## Calculated maximum gap near the Fermi level and maximum atomic spin moment of point defects in crystals that contain lanthanum

The following table gives maximum gap near the Fermi level and maximum atomic spin moment for 6 point defects in crystals that contain lanthanum. The values were obtained with mBJ, as implemented in VASP. All calculations start from structures relaxed with r2SCAN.

| crystal | crystal structure | defect | max. gap near the Fermi level (eV) | max. spin moment of an atom (μB) |
|---|---|---|---|---|
| LaYH6O6 | P-6 | Li interstitial, cell of 29 atoms | 3.540 | 0.0 |
| LaYTa2O8 | C2 | Cu interstitial, cell of 25 atoms | 1.901 | 0.1 |
| KLaTi2O6 | P4/mmm | Hf-doped, cell of 40 atoms | 2.583 | 0.1 |
| LaYP2O8 | I-4m2 | 25% Ge | 5.087 | 0.2 |
| LaYNb2O8 | C2 | 25% Zr | 3.537 | 0.4 |
| La2TaNbO8 | P2 | Ta interstitial, cell of 25 atoms | 2.764 | 0.5 |

A plot of the maximum gap near the Fermi level against the maximum atomic spin moment would show no clear trend for this set. The maximum gap near the Fermi level ranges from 1.901 eV for the Cu interstitial in LaYTa2O8 to 5.087 eV for LaYP2O8 with 25% Ge.